This table gives calculated minimum direct gaps for 14 crystals that contain oxygen. The calculations used PBEsol+U and were run in VASP. The crystal structures were relaxed beforehand with PBEsol. Mean atomic masses were taken from the formulas rather than calculated.

```
crystal                    minimum direct gap (eV)  mean atomic mass (u)
TiO2 (I4_1/amd)                               2.84                    27
NbCoO4 (C2/m)                                 2.04                    36
TiZnO3 (Imma)                                 2.53                    32
CaCdC2O6 (R-3)                                4.40                    27
ZnCO3 (R-3c)                                  4.93                    25
CdTiO3 (Imma)                                 2.40                    42
Sc3NO3 (R-3m)                                 1.83                    28
CuAuRe2O8 (I-4)                               1.10                    63
BaSrTi2O6 (P4/mmm)                            2.59                    42
SrCaTi2O6 (I-42m)                             2.77                    32
Al2AsPO8 (I-4)                                4.62                    24
Ti2CdSnO6 (R3)                                2.06                    42
ScBiO3 (cubic perovskite)                     0.98                    60
HfSnO4 (P-4m2)                                2.00                    60
```

The largest minimum direct gap belongs to ZnCO3 (4.93 eV), the smallest minimum direct gap to ScBiO3 (0.98 eV). On the whole, the mean atomic mass drops as the minimum direct gap rises, though not in every case. The tendency does not hold for BaSrTi2O6 and Sc3NO3. With 2.59 eV, BaSrTi2O6 has a larger minimum direct gap than Sc3NO3 (1.83 eV), while its mean atomic mass, 42 u, is higher than that of Sc3NO3 (28 u).